**Computed density of states near the Fermi level, work function and mean nearest-neighbour distance of films with (110) faces that contain palladium**

Using PBEsol in the unnamed plane-wave code, we computed the density of states near the Fermi level, work function and mean nearest-neighbour distance of 9 films with (110) faces that contain palladium. The table summarizes these results.

| crystal | crystal structure | film | DOS within 0.2 eV of the Fermi level (states/eV per atom) | work function (eV) | mean nearest-neighbour distance (Å) |
|---|---|---|---|---|---|
| MnCrNiPd(110) | – | 8 Å, Cr at the surface | 1.2 | 4.60 | 2.48 |
| La3InCu6Pd2(110) | – | 7 Å, Pd at the surface | 0.5 | 3.17 | 2.72 |
| Ni5Pd3Ru2(110) | – | 9 Å, Ru at the surface | 1.4 | 5.04 | 2.53 |
| NiCuPd2(110) | – | 8 Å, Cu at the surface | 1.4 | 5.01 | 2.57 |
| Ni5Pd3Pt2(110) | – | 9 Å, Pt at the surface | 1.6 | 5.44 | 2.56 |
| CoNiPd2(110) | Pmm2 | 6.4 Å | 1.3 | 5.17 | 2.47 |
| ZnAl5Pd6(110) | – | 10 Å, Zn at the surface | 0.3 | 4.37 | 2.51 |
| Ni3Pd(110) | Pmmm | 4.1 Å | 1.9 | 5.18 | 2.43 |
| PdAsSe(110) | P2_13 | 12.9 Å | 0.4 | 5.06 | 2.44 |

Crystals with a larger work function tend to have a higher density of states near the Fermi level. The trend is not strict. An exception appears for PdAsSe(110) and MnCrNiPd(110). Their work functions are 5.06 eV and 4.60 eV, so the work function of PdAsSe(110) is larger. Their densities of states near the Fermi level are 0.4 states/eV per atom and 1.2 states/eV per atom, so the density of states near the Fermi level of PdAsSe(110) is lower.

For the 6 crystals that contain nickel, the work function averages 5.07 eV. For the others, it averages 4.20 eV. The work function barely separates NiCuPd2(110) (5.01 eV) from PdAsSe(110) (5.06 eV). The density of states near the Fermi level does, with 1.4 states/eV per atom against 0.4 states/eV per atom.